## Point defects in crystals that contain aluminium: change in volume per atom and density of states near the Fermi level

Calculated change in volume per atom and density of states near the Fermi level for 8 point defects in crystals that contain aluminium. Method: PBE. Code: ABINIT.

```
crystal    crystal structure    defect  change in volume (%)  DOS within 0.4 eV of the Fermi level (states/eV per atom)
AlGa5PN5                P3m1     20% O                   3.2                                                      0.137
Al2Ga4PN5               P3m1     20% O                   2.6                                                      0.167
Al2NiCu               P4/mmm    25% Ga                   0.7                                                      0.240
Al5Mo                   R-3c     25% W                   0.0                                                      0.254
Al4CuPt                 I422    25% In                   7.8                                                      0.378
Al7Cd                   P2/m  7.14% Zn                  -0.2                                                      0.396
Ta3Al5                P4/mmm    20% Si                  -1.4                                                      0.510
AlNiCu                  P3m1    25% Cd                   6.5                                                      0.590
```

The density of states near the Fermi level of AlNiCu with 25% Cd is the highest here, 0.590 states/eV per atom. That of AlGa5PN5 with 20% O is the lowest, 0.137 states/eV per atom. Change in volume per atom shows no clear dependence on density of states near the Fermi level in these rows.